This table covers 16 crystals that contain oxygen. Its columns hold the band gap and effective electron mass, which we obtain from PBE+D3 calculations in Quantum ESPRESSO. The calculations start from crystal structures that PBE has already relaxed.

```
crystal	band gap (eV)	electron mass (mₑ)
KBiO2 (R-3m)	0.9	0.4
InGaZnO4 (R3m)	1.1	0.2
Cs3IO (P6_3/mmc)	1.5	0.3
Cs6IClO2 (P-6m2)	1.7	0.4
Cs3ClO (P6_3/mmc)	1.8	0.4
AlInO3 (R3c)	2.3	0.3
Ge2N2O (Cmc2_1)	2.5	0.3
ZnAgP2HO7 (P-1)	2.6	0.5
SnCO4 (I-4)	2.6	0.6
Na7AgB4O10 (P1)	2.7	0.6
CsSbH2O4 (P2_1)	2.8	0.6
KNa7B4O10 (P1)	3.7	0.5
SiGeO4 (P2_1)	4.0	0.6
LiSiNO (Pca2_1)	5.3	0.5
SiO2 (C222_1)	5.6	0.6
Si2CO6 (C2)	6.1	0.5
```

Of all entries, Si2CO6 shows the largest band gap (6.1 eV), while KBiO2 shows the smallest band gap (0.9 eV). On the whole, the crystals with the larger band gap also have the larger effective electron mass. The tendency fails for LiSiNO against SnCO4: the band gap of LiSiNO is larger (5.3 eV versus 2.6 eV), and still its effective electron mass is smaller (0.5 mₑ versus 0.6 mₑ). If we take the 4 crystals that contain silicon, their band gap averages 5.2 eV. The rest average 2.2 eV.